Young's modulus, elastic constant C33, Drude plasma energy and basal-plane product of resistivity and mean free path, crystals of space group I4/mmm

Below are Young's modulus, elastic constant C33, Drude plasma energy and basal-plane product of resistivity and mean free path of 9 crystals of space group I4/mmm. All values were calculated with PBEsol in VASP 6.6.1.

| crystal | Young's modulus (GPa) | C33 (GPa) | Drude plasma energy (eV) | basal-plane product of resistivity and mean free path (×10⁻¹⁶ Ω m²) |
|---|---|---|---|---|
| InNi2Cu | 161 | 200.3 | 5.999 | 13.161 |
| CaNi2Si2 | 150 | 183.0 | 5.429 | 8.817 |
| Ti2VC3 | 493 | 609.5 | 4.450 | 11.902 |
| AgRu3 | 340 | 393.5 | 6.233 | 4.543 |
| CaFe2As2 | 165 | 127.2 | 3.188 | 22.500 |
| Al3W2 | 172 | 292.9 | 4.520 | 11.379 |
| Zr2HfC3 | 425 | 514.6 | 3.019 | 34.037 |
| LaCo2Si2 | 198 | 155.6 | 4.006 | 17.474 |
| HfTi2C3 | 446 | 550.8 | 2.919 | 33.236 |

Elastic constant C33 tends to be higher where Young's modulus is higher. CaFe2As2 and CaNi2Si2 go against this: CaFe2As2 has the higher Young's modulus (165 GPa against 150 GPa) but the lower elastic constant C33 (127.2 GPa against 183.0 GPa).